**Computed density, mean nearest-neighbour distance and c-axis Drude plasma energy for crystals that contain niobium**

Calculations with PBEsol, performed in VASP 6.6.1, provide the density, mean nearest-neighbour distance and c-axis Drude plasma energy of the 6 crystals that contain niobium shown below. As a quantity determined by the formula, the mean atomic mass is not among the calculated results.

| crystal | density (g/cm³) | mean atomic mass (u) | mean nearest-neighbour distance (Å) | c-axis Drude plasma energy (eV) |
|---|---|---|---|---|
| HfNbSi2 (R-3m) | 7.8 | 82 | 2.58 | 3.39 |
| ZrNbCN (P3m1) | 7.6 | 53 | 2.24 | 4.61 |
| TaNbMo2C2 (P3m1) | 10.5 | 82 | 2.13 | 5.55 |
| Ti2NbC2N (I4mm) | 6.2 | 38 | 2.12 | 5.85 |
| Ti2NbCN2 (P3m1) | 6.4 | 38 | 2.13 | 6.28 |
| NbMo2 (CdI2 type) | 9.9 | 95 | 2.74 | 8.26 |

Of the crystals listed, NbMo2 has the largest mean nearest-neighbour distance, at 2.74 Å, and Ti2NbC2N has the smallest, at 2.12 Å. A higher mean atomic mass tends to go with a larger mean nearest-neighbour distance, although the relation is not strict. Against this tendency, the mean nearest-neighbour distance of TaNbMo2C2 is smaller than that of ZrNbCN, 2.13 Å as opposed to 2.24 Å, even though TaNbMo2C2 has the higher mean atomic mass of the two (82 u as opposed to 53 u).